**Films with (11-20) faces: electron affinity, surface energy and band gap**

Calculations with r2SCAN in the unnamed code gave the electron affinity, surface energy and band gap of the 11 films with (11-20) faces listed here.

```
crystal           crystal structure    film  electron affinity (eV)  surface energy (J/m²)  band gap (eV)
Li2HCl(11-20)                  R-3m  11.6 Å                     1.4                    0.3           4.26
Zn5Te4Se(11-20)                 R3m   4.2 Å                     2.8                    0.3           2.88
ZnSe(11-20)                     R3m   8.0 Å                     3.5                    0.4           2.56
Al2In2P3N(11-20)               P3m1   3.8 Å                     3.4                    0.6           2.38
MgCd2O3(11-20)                 P3m1   8.7 Å                     4.4                    1.0           1.27
InCuO2(11-20)                  P3m1   3.5 Å                     4.0                    0.6           1.04
AlGaPN(11-20)                   R3m   6.9 Å                     4.0                    0.5           0.99
K4ZnP2(11-20)                  R-3m   5.6 Å                     1.2                    0.3           0.77
BaHfAs2(11-20)                 R-3m   8.0 Å                     2.9                    0.8           0.53
InN(11-20)                 wurtzite  10.7 Å                     4.9                    1.5           0.53
Al3InBAs5(11-20)                R3m   5.9 Å                     4.5                    0.6           0.29
```

As a tendency, the surface energy was higher for crystals with a larger electron affinity. Against this tendency, the surface energy of AlGaPN(11-20) (0.5 J/m²) was lower than that of BaHfAs2(11-20) (0.8 J/m²), even though its electron affinity was larger (4.0 eV against 2.9 eV).

The calculated electron affinity was largest for InN(11-20) (4.9 eV) and smallest for K4ZnP2(11-20) (1.2 eV). Averaged over the 4 crystals that contain indium, the electron affinity was 4.2 eV. For the remaining crystals the mean was 2.9 eV.